For this table we took 15 crystals of space group Amm2 and ran LDA calculations in SIESTA to get their volume per atom, density and formation energy. The mean atomic mass column came from the formulas, not from the calculations. LDA usually gives volumes slightly smaller than measured, and so densities slightly too high. Calculations of this sort did not show which of these crystals can be made, and some of them have only ever existed on paper.

| crystal | volume per atom (Å³) | density (g/cm³) | formation energy (eV/atom) | mean atomic mass (u) |
|---|---|---|---|---|
| KNbO3 | 12.5 | 4.790 | −3.0012 | 36 |
| NaNbO3 | 12.1 | 4.496 | −2.8872 | 33 |
| Mg3CdO4 | 13.3 | 3.899 | −2.4870 | 31 |
| TiW2CN2 | 9.9 | 12.770 | −0.9718 | 76 |
| Al3CoNiCu | 11.6 | 6.269 | −0.5473 | 44 |
| Zn4Te2SeS | 23.2 | 5.608 | −0.4651 | 78 |
| Ge2SeS | 20.4 | 5.209 | −0.3121 | 64 |
| Zr3Ti3Al2Ni | 17.3 | 5.645 | −0.2855 | 59 |
| In4As3P | 27.2 | 5.460 | −0.2195 | 89 |
| Ni2Ir4Ge3 | 13.3 | 15.336 | −0.0888 | 123 |
| In5Ni3Sn3Sb | 21.3 | 7.977 | −0.0663 | 102 |
| Si7Ge | 20.3 | 2.756 | 0.0046 | 34 |
| LiSi4Sn2 | 20.1 | 4.212 | 0.1883 | 51 |
| Ge7C | 20.9 | 5.162 | 0.4173 | 65 |
| ScB5As6 | 15.5 | 4.908 | 0.4570 | 46 |

- Ni2Ir4Ge3 stood out with the highest density of the set, 15.336 g/cm³, and Si7Ge with the lowest density, 2.756 g/cm³.
- As a tendency rather than a strict rule, the crystals with the higher densities also had the higher mean atomic masses.
- Al3CoNiCu and Ge7C were among the cases that broke the trend. With 6.269 g/cm³, Al3CoNiCu had a density that was higher than the 5.162 g/cm³ of Ge7C, and still its mean atomic mass of 44 u was lower than the 65 u of Ge7C.
- Even with heavier atoms, Ge7C ended up less dense than Al3CoNiCu, since its volume per atom was 20.9 Å³ and that of Al3CoNiCu was only 11.6 Å³.
- We grouped together the 4 crystals that contain nickel. Their density averaged 8.807 g/cm³, while the other crystals averaged 5.388 g/cm³.